Each of the 10 crystals of space group C2 that contain oxygen in the table has its volume per atom and band gap listed, as calculated with PBE+D3 in CP2K 2026.2.

```
crystal,volume per atom (Å³),band gap (eV)
Si3CO8,11.5,6.26
Si3GeO8,14.0,4.64
Si3SnO8,14.8,3.38
SnSiO4,17.5,2.52
GeSnO4,18.6,2.28
As4S3O3,21.2,2.07
MgCdAs2O7,13.3,2.06
P4S3O3,19.3,2.03
Sb4S3O3,22.5,1.34
Bi4S3O3,21.2,0.50
```

In most pairs, the crystal with the larger band gap has the smaller volume per atom. The tendency does not hold for SnSiO4 and MgCdAs2O7. The band gap of SnSiO4 is larger, at 2.52 eV against 2.06 eV, but its volume per atom is larger: 17.5 Å³ against 13.3 Å³.